Here I collect 16 crystals of three elements and give their Young's modulus and minimum optical phonon frequency, each calculated with SevenNet-0 using SevenNet.

```
crystal           structure  Young's modulus (GPa)  min. optical phonon at Γ (cm⁻¹)
In2Ni3Pd               I4mm                   45.4                            58.40
MnCo2Ni                Pmm2                  141.8                           116.51
ZrFeO3                  R3c                  120.6                           108.43
HfTa5C6                C2/m                  338.5                            74.07
TiSiC2                  R3m                  183.5                           163.95
AlCu2Ru               F-43m                   92.3                           150.69
HfCu2Si2             I4/mmm                   96.3                            91.51
CoCuAu2                C2/m                   50.5                            60.01
In2Co3Bi2              C2/m                   80.6                            70.77
AlGaTe3                C2/m                   29.8                            13.08
Ta2Cu3Ag               P3m1                   65.9                            38.04
Sc3InO6                  R3                  176.4                           151.44
V4FeS8                F-43m                   87.7                            92.75
AlCo2Mo              P4/mmm                  109.9                            64.01
Co3Cu3Sn2              Pmm2                   84.5                            82.67
CsNbSe3    cubic perovskite                   58.8                          -143.82
```

Crystals with a higher minimum optical phonon frequency mostly have a higher Young's modulus as well. Compare AlCu2Ru with HfTa5C6. Although AlCu2Ru has the higher minimum optical phonon frequency, 150.69 cm⁻¹ against 74.07 cm⁻¹, its Young's modulus of 92.3 GPa is lower than that of HfTa5C6, 338.5 GPa. A further exception is V4FeS8. Its minimum optical phonon frequency is higher than that of AlCo2Mo (92.75 cm⁻¹ against 64.01 cm⁻¹), yet its Young's modulus is lower (87.7 GPa against 109.9 GPa). The highest minimum optical phonon frequency in the table belongs to TiSiC2, at 163.95 cm⁻¹, and the lowest to CsNbSe3, at -143.82 cm⁻¹.

Before reading the table, keep in mind that a negative frequency is my way of recording an imaginary one. If a structure shows an imaginary frequency, it is not stable in this form.